## Summary of band gap, volume per atom and density in crystals that contain bromine

For 12 crystals that contain bromine, we calculated the band gap, volume per atom and density with PBE, using GPAW 26.7.0, and collect the results here.

| crystal | structure | band gap (eV) | volume per atom (Å³) | density (g/cm³) |
|---|---|---|---|---|
| Rb2Pb2H5Br | P4/mmm | 0.0 | 24.428 | 4.6 |
| SrCaAsBr | P4/mmm | 0.0 | 30.002 | 3.9 |
| Sc2PBr2Cl | Pmmm | 0.0 | 24.790 | 3.5 |
| Co2PBr | P-6m2 | 0.0 | 14.587 | 6.5 |
| Ag4BrCl3 | Pm-3m | 0.7 | 22.790 | 5.6 |
| AlAuAsBr | R3m | 0.9 | 26.872 | 5.9 |
| Cs2CaSnBr6 | P4/mmm | 1.3 | 39.886 | 3.8 |
| KLaBr3Cl | R3m | 3.4 | 35.040 | 3.6 |
| K4Br3Cl | Cmmm | 4.0 | 31.665 | 2.8 |
| Ca3Br4F2 | I4/mmm | 4.1 | 34.781 | 2.5 |
| Cs3Br2F | P-6m2 | 4.2 | 42.511 | 3.8 |
| KBr | rock salt | 4.3 | 37.395 | 2.6 |

In this set, the volume per atom is largest for Cs3Br2F (42.511 Å³) and smallest for Co2PBr (14.587 Å³). On the whole, entries whose volume per atom is larger also show a larger band gap. Compare Cs2CaSnBr6 and Ca3Br4F2: Cs2CaSnBr6 has the larger volume per atom, 39.886 Å³ against 34.781 Å³, yet its band gap of 1.3 eV is smaller than the 4.1 eV found for Ca3Br4F2. Another exception is SrCaAsBr. Compared with Ag4BrCl3, it has a larger volume per atom, 30.002 Å³ against 22.790 Å³, yet a band gap that is smaller, 0.0 eV against 0.7 eV.